Calculated Young's modulus, bulk modulus, band gap and formation energy for crystals of 5 elements

For 7 crystals of 5 elements, the Young's modulus, bulk modulus, band gap and formation energy were computed at the PBEsol level in VASP 6.6.1 and are listed here.

| crystal | structure | Young's modulus (GPa) | bulk modulus (GPa) | band gap (eV) | formation energy (eV/atom) |
|---|---|---|---|---|---|
| Ti2Al2RhIrRu2 | I4mm | 294.00 | 231.9 | 0.00 | -0.905 |
| ZrHf2Si4SnO16 | P-4m2 | 267.02 | 222.2 | 3.26 | -3.027 |
| ZnBeGe2As2P2 | C2 | 126.70 | 79.0 | 0.71 | -0.176 |
| Sr2TiTaNi2As4 | C222 | 80.96 | 77.0 | 0.00 | -0.774 |
| Cd2GeSnAsP3 | P1 | 80.94 | 65.8 | 0.34 | -0.077 |
| ZnInCdCuS4 | I-4 | 68.96 | 72.8 | 0.52 | -0.608 |
| In2CdSnAs3P | Cm | 68.72 | 57.5 | 0.00 | -0.139 |

The bulk modulus was highest for Ti2Al2RhIrRu2 (231.9 GPa) and lowest for In2CdSnAs3P (57.5 GPa). On the whole, the bulk modulus tended to be higher where the Young's modulus was higher. An exception to this was found in Cd2GeSnAsP3 compared with ZnInCdCuS4: 80.94 GPa against 68.96 GPa for the Young's modulus, which is higher for Cd2GeSnAsP3, but 65.8 GPa against 72.8 GPa for the bulk modulus, which is lower for Cd2GeSnAsP3. For the 4 crystals that contain arsenic, the mean bulk modulus came to 69.8 GPa, compared with 175.6 GPa for the others. Some of these crystals exist only on paper, and calculations of this kind do not tell whether they can be made.